Table of Debye temperature and bulk modulus for crystals of space group Cmmm that contain nickel

For 10 crystals of space group Cmmm that contain nickel, the Debye temperature and bulk modulus were calculated with PET-OMat-S using UPET 0.3.1, and the results are collected in the table below.

```json
[
  {"crystal": "Y2MgNiAu", "elastic Debye temperature (K)": 224.92, "bulk modulus (GPa)": 69},
  {"crystal": "Y2MgNiAg", "elastic Debye temperature (K)": 233.86, "bulk modulus (GPa)": 60},
  {"crystal": "NiAg3", "elastic Debye temperature (K)": 242.49, "bulk modulus (GPa)": 108},
  {"crystal": "Y2MgNiCu", "elastic Debye temperature (K)": 269.82, "bulk modulus (GPa)": 63},
  {"crystal": "Al6Ni2CuPt3", "elastic Debye temperature (K)": 308.09, "bulk modulus (GPa)": 162},
  {"crystal": "BaNi3O4", "elastic Debye temperature (K)": 380.65, "bulk modulus (GPa)": 70},
  {"crystal": "Fe2NiPt", "elastic Debye temperature (K)": 403.35, "bulk modulus (GPa)": 180},
  {"crystal": "FeCoNi2", "elastic Debye temperature (K)": 467.65, "bulk modulus (GPa)": 178},
  {"crystal": "MnNi7", "elastic Debye temperature (K)": 474.56, "bulk modulus (GPa)": 176},
  {"crystal": "MnFe2Ni9", "elastic Debye temperature (K)": 488.72, "bulk modulus (GPa)": 173}
]
```

Of the crystals listed, Fe2NiPt has the highest bulk modulus (180 GPa) and Y2MgNiAg the lowest (60 GPa). As a rule, though not in every case, the bulk modulus is higher where the Debye temperature is higher.

MnFe2Ni9 and Fe2NiPt go against this tendency. MnFe2Ni9 has the higher Debye temperature (488.72 K against 403.35 K), yet its bulk modulus is lower (173 GPa against 180 GPa). In the series Y2MgNiCu 63 GPa, Y2MgNiAg 60 GPa, Y2MgNiAu 69 GPa, where only one element changes down a group, the bulk modulus does not change in a single direction. Averaged over the 3 crystals that contain yttrium, the bulk modulus is 64 GPa. The remaining crystals average 150 GPa.